Calculations with PBE in GPAW 26.7.0 yield the outward shift of the neighbours, defect formation energy and maximum shift of a host atom of 10 arsenic vacancies, which the table collects.

```
crystal	crystal structure	defect	mean outward shift of neighbours (Å)	defect formation energy (eV)	max. shift of a host atom (Å)
Al2In4Sb3As3	Cm	As vacancy (site 2 of 3), cell of 23 atoms	0.108	2.406	0.7
Al4As3P	Amm2	As vacancy (site 2 of 2), cell of 31 atoms	-0.215	3.911	0.6
AlGaInAs3	Imm2	As vacancy (next to 2 Al and 2 In), cell of 29 atoms	-0.208	2.818	0.6
AlIn3As4	Pmm2	As vacancy (next to 1 Al and 3 In), cell of 31 atoms	-0.205	2.748	0.5
Al8GaInAs10	Cm	As vacancy (site 8 of 10), cell of 39 atoms	-0.288	3.868	0.5
ZnGeAs2	I-42d	As vacancy, cell of 31 atoms	0.045	1.775	0.4
AlAs	wurtzite	As vacancy, cell of 35 atoms	-0.250	3.812	0.4
Al5AsP4	I-4	As vacancy, cell of 39 atoms	-0.236	4.223	0.3
Al4AsP3	R3m	As vacancy, cell of 31 atoms	-0.166	3.764	0.2
NaMnAs	P4/nmm	As vacancy, cell of 23 atoms	-0.128	3.291	0.1
```

On the whole, a higher defect formation energy goes with a smaller outward shift of the neighbours. The As vacancy in Al4As3P and the As vacancy in AlAs go against this tendency: the As vacancy in Al4As3P has the higher defect formation energy of the two (3.911 eV against 3.812 eV), yet its outward shift of the neighbours, -0.215 Å, is larger than that of the As vacancy in AlAs, -0.250 Å. The 3 crystals that contain phosphorus have a mean defect formation energy of 3.966 eV, the others one of 2.960 eV.

The defect energies apply to neutral defects, with atoms exchanged with the pure elements.